## Computed electron affinity, ionisation energy, minimum direct gap and surface energy of films that contain mercury

For 8 films that contain mercury we calculated the electron affinity, ionisation energy, minimum direct gap and surface energy with PBEsol in CP2K 2026.2, and the table collects the results.

```
crystal          crystal structure    film  electron affinity (eV)  ionisation energy (eV)  minimum direct gap (eV)  surface energy (J/m²)
ZnHgSeS(11-20)                P3m1   4.0 Å                    3.58                     5.8                      2.2                    0.2
CdHg2Se3(11-20)               P3m1   4.3 Å                    4.06                     5.5                      1.4                    0.2
ZnHg4Se5(11-20)                R3m   4.3 Å                    4.08                     5.5                      1.4                    0.2
ZnHgSe2(10-10)              P6_3mc  10.8 Å                    4.82                     5.3                      0.5                    0.3
Hg2As3I(001)                  C2/c   4.2 Å                    3.81                     5.1                      1.4                    0.3
Hg3Te2S(11-20)                P3m1   6.7 Å                    4.27                     5.0                      0.8                    0.2
CdHg2Te3(010)                 Imm2   6.9 Å                    3.96                     5.0                      1.0                    0.2
HgCdTe2(11-20)                P3m1   4.6 Å                    2.78                     5.0                      2.2                    0.2
```

The electron affinity spans from 2.78 eV for HgCdTe2(11-20) up to 4.82 eV for ZnHgSe2(10-10). In general, a larger electron affinity comes with a smaller minimum direct gap in this table, with some exceptions.

One pair that breaks the pattern is ZnHg4Se5(11-20) and CdHg2Te3(010). The electron affinity of ZnHg4Se5(11-20) is 4.08 eV and that of CdHg2Te3(010) is 3.96 eV, yet the minimum direct gap of ZnHg4Se5(11-20), 1.4 eV, is larger than the 1.0 eV of CdHg2Te3(010). Averaged over the 3 crystals that contain cadmium, the electron affinity is 3.60 eV. Over the remaining crystals it is 4.11 eV.